### Results for crystals of space group C2/m that contain chlorine: effective electron mass, lattice parameter c and band gap

The effective electron mass, lattice parameter c and band gap reported here for 6 crystals of space group C2/m that contain chlorine are calculated values. They were obtained with VASP, using LDA. Mean atomic masses were obtained from the chemical formulas rather than from the calculations.

```
crystal   electron mass (mₑ)   c (Å)  band gap (eV)  mean atomic mass (u)
Cs5KCl6                 0.48  8.7633            5.1                  76.4
CsK2Cl3                 0.40  8.4014            4.8                  52.9
Li5AuCl6                0.90  6.2966            3.0                  37.0
NaLi5Cl6                0.46  6.2076            6.2                  22.5
Li5AgCl6                0.53  6.2042            3.6                  29.6
Li5CuCl6                0.51  6.0816            2.9                  25.9
```

In general, a larger lattice parameter c is accompanied by a higher mean atomic mass. Counter to this tendency, the mean atomic mass of NaLi5Cl6 (22.5 u) is lower than that of Li5AgCl6 (29.6 u), even though the lattice parameter c of NaLi5Cl6 is larger (6.2076 Å vs 6.2042 Å). A monotonic increase of the lattice parameter c is found down the group in the series Li5CuCl6 6.0816 Å, Li5AgCl6 6.2042 Å, Li5AuCl6 6.2966 Å.